Tabulated band gaps of crystals of space group R-3m that contain germanium

Listed below are 11 crystals of space group R-3m that contain germanium together with their band gaps. These values were obtained from PBE calculations in CP2K. Prior to these calculations, all structures were relaxed with PBEsol. Unlike the other columns, the mean atomic mass derives from the chemical formula alone.

| crystal | band gap (eV) | mean atomic mass (u) |
|---|---|---|
| TaSiGe2 | 0.00 | 89 |
| NiRuGe4 | 0.00 | 75 |
| SiGe4 | 0.34 | 64 |
| LiFe6Ge4 | 0.00 | 58 |
| CoNiSi2Ge2 | 0.00 | 53 |
| Ti2Fe4GeC | 0.00 | 50 |
| SiGe | 0.48 | 50 |
| Ge3Sn3N8 | 0.57 | 49 |
| Zr4GeO10 | 2.31 | 40 |
| MgGeN2 | 2.39 | 31 |
| Si5GeN8 | 2.45 | 23 |

The band gap tends to decrease as the mean atomic mass increases. Crystals whose mean atomic mass is higher mostly show a smaller band gap. The tendency is not followed by SiGe4 and Ti2Fe4GeC. Here SiGe4 has the higher mean atomic mass, 64 u compared with 50 u, while its band gap of 0.34 eV is larger than the value of 0.00 eV for Ti2Fe4GeC. For the 3 crystals in the table that contain nitrogen, the mean band gap amounts to 1.80 eV. The remaining crystals average 0.39 eV.